Crystals with the rock-salt structure and their calculated density and lattice parameter a

For 6 crystals with the rock-salt structure we calculated the density and lattice parameter a with PET-OMat-S+D3(BJ), using UPET 0.3.1, and the results are collected in the table below. Unlike the other columns, the mean atomic mass comes straight from the chemical formula and was not calculated.

```
crystal	density (g/cm³)	a (Å)	mean atomic mass (u)
NaCl	2.237	5.578	29.22
MgSe	4.297	5.425	51.64
CaSe	3.900	5.875	59.52
AgCl	5.709	5.504	71.66
SrSe	4.601	6.219	83.30
BaSe	4.978	6.609	108.15
```

BaSe stands out with the largest lattice parameter a, 6.609 Å, whereas the smallest value, 5.425 Å, is found for MgSe. As a rule, though not in every case, the crystals with a higher mean atomic mass are also those with a larger lattice parameter a.

MgSe and NaCl go against this tendency: with a mean atomic mass of 51.64 u, MgSe exceeds NaCl (29.22 u) in this respect, yet its lattice parameter a, 5.425 Å, is smaller than that of NaCl, 5.578 Å. Along MgSe 5.425 Å, CaSe 5.875 Å, SrSe 6.219 Å, BaSe 6.609 Å, with only one element changing down its group, the lattice parameter a goes up each time.